# On the transverse speed of sound and linear thermal expansion coefficient at 300 K of elemental crystals

The table below collects the transverse speed of sound and linear thermal expansion coefficient at 300 K of 7 elemental crystals, all of them calculated with PET-OMAD-S in UPET.

| crystal | structure | transverse speed of sound (km/s) | linear thermal expansion at 300 K (×10⁻⁶/K) |
|---|---|---|---|
| Ba | hcp | 1.056 | 22 |
| In | Cmce | 1.404 | 21 |
| Ag | P6_3/mmc | 2.031 | 18 |
| Mn | fcc | 3.007 | 13 |
| Ge | P4_32_12 | 2.429 | 12 |
| Pd | P6_3/mmc | 1.623 | 12 |
| Rh | fcc | 3.745 | 8 |

The linear thermal expansion coefficients at 300 K range from 8 ×10⁻⁶/K for Rh up to 22 ×10⁻⁶/K for Ba. The linear thermal expansion coefficient at 300 K broadly moves against the transverse speed of sound, so that crystals whose transverse speed of sound is higher tend to have a linear thermal expansion coefficient at 300 K that is smaller. The tendency does not hold everywhere. Compared with Pd, Mn has the higher transverse speed of sound (3.007 km/s against 1.623 km/s) but a linear thermal expansion coefficient at 300 K that is larger, 13 ×10⁻⁶/K against 12 ×10⁻⁶/K.